## Crystals that contain sulfur: elastic constant C13, refractive index and mean nearest-neighbour distance

Each of the 9 crystals that contain sulfur in the table was calculated with PBEsol in VASP, and the table gives the resulting elastic constant C13, refractive index and mean nearest-neighbour distance.

```
crystal    structure  C13 (GPa)  long-wavelength refractive index  mean nearest-neighbour distance (Å)
ZnS           P6_3mc         47                               2.5                                 2.32
Be3CdSe3S        R3m         47                               2.5                                 2.24
CdCS3           R-3c         41                               2.8                                 1.90
ZnS         wurtzite         47                               2.4                                 2.32
ScCdPS           R3m         52                               2.7                                 2.48
GaBiSO6         P312         97                               2.3                                 1.79
K6SeS2        I4/mmm         12                               1.8                                 3.21
Mg2TeS          P3m1         32                               2.2                                 2.53
Mg3Te2S        I-4m2         37                               2.3                                 2.63
```

Crystals with a higher elastic constant C13 tend to have a smaller mean nearest-neighbour distance, though not in every case. A departure from this pattern is seen for ScCdPS and CdCS3. Their elastic constants C13 are 52 GPa and 41 GPa, so ScCdPS has the higher elastic constant C13, but the mean nearest-neighbour distances are 2.48 Å and 1.90 Å, so the mean nearest-neighbour distance of ScCdPS is larger.